## Calculated formation energies for crystals of space group Pnnm

For 12 crystals of space group Pnnm, formation energies were computed at the PBE level with VASP 6.6.1, as listed below. Mean atomic mass needs no calculation. The formula fixes it.

| crystal | mean atomic mass (u) | formation energy (eV/atom) |
|---|---|---|
| V2NiB2 | 36 | -0.63 |
| V2CoP2 | 45 | -0.53 |
| FeS2 | 40 | -0.52 |
| ErFe4Si2 | 64 | -0.48 |
| FeSe2 | 71 | -0.36 |
| SmMn4SiGe | 67 | -0.35 |
| YFe4Ge2 | 65 | -0.33 |
| CuPtSn2 | 124 | -0.32 |
| CuPdSn2 | 102 | -0.27 |
| NiSb2 | 101 | -0.20 |
| FeTe2 | 104 | -0.18 |
| CuAuSn2 | 124 | -0.11 |

The formation energy and the mean atomic mass tend to increase together across the table. YFe4Ge2 and FeSe2 go against this: YFe4Ge2 has the higher formation energy (-0.33 eV/atom against -0.36 eV/atom), yet its mean atomic mass is lower, 65 u against 71 u.

The formation energy ranges from -0.63 eV/atom for V2NiB2 to -0.11 eV/atom for CuAuSn2. FeS2 -0.52 eV/atom, FeSe2 -0.36 eV/atom, FeTe2 -0.18 eV/atom. The formation energy increases at every step down the group. Averaged over the 3 crystals that contain copper, the formation energy is -0.23 eV/atom. The remaining entries average -0.40 eV/atom.